# Calculated band gaps of crystals that contain tellurium

For 15 crystals that contain tellurium, the band gaps given below were calculated at the HSE06 level using the unnamed plane-wave code. All structures had already been relaxed with r2SCAN+rVV10. The calculations here used those structures. The mean atomic mass is not a calculated result. It follows directly from the formula.

| crystal | band gap (eV) | mean atomic mass (u) |
|---|---|---|
| CoMoTeO6 (P2_12_12) | 3.289 | 42.1 |
| AlSiTe3 (P-31m) | 1.693 | 87.6 |
| Sc3BiTe2Se4 (Cm) | 1.588 | 91.5 |
| VTe2 (Pa-3) | 1.433 | 102.0 |
| Mo4TeS7 (Cm) | 1.068 | 61.3 |
| Mo4Te3S5 (Cm) | 1.055 | 77.2 |
| AlSnTe3 (P-31m) | 1.052 | 105.7 |
| In8TeSe6S (P3m1) | 1.014 | 97.0 |
| Sc2Te2Se (R-3m) | 0.808 | 84.8 |
| As2Te2Se (R-3m) | 0.803 | 96.8 |
| Bi2Te2Se (R-3m) | 0.674 | 150.4 |
| Nb4Te5S3 (Cm) | 0.000 | 92.2 |
| In2GeTe4 (R3m) | 0.000 | 116.1 |
| Ge2Te3 (P-31m) | 0.000 | 105.6 |
| Ta4Te5S3 (Cm) | 0.000 | 121.5 |

A similar mean atomic mass does not mean a similar band gap. Sc3BiTe2Se4 and Nb4Te5S3 show this. The mean atomic mass is 91.5 u against 92.2 u, but the band gap is 1.588 eV against 0.000 eV. A rough rule holds in this set. A higher mean atomic mass tends to come with a smaller band gap. Treat it as a tendency only. The trend does not hold for every pair. Compare VTe2 with Sc2Te2Se. The mean atomic mass of VTe2 is 102.0 u, that of Sc2Te2Se is 84.8 u. But the band gap of VTe2 is larger, at 1.433 eV against 0.808 eV. Compare two groups. Group one: the 3 crystals that contain molybdenum, with a mean band gap of 1.804 eV. Group two: the rest, with 0.755 eV.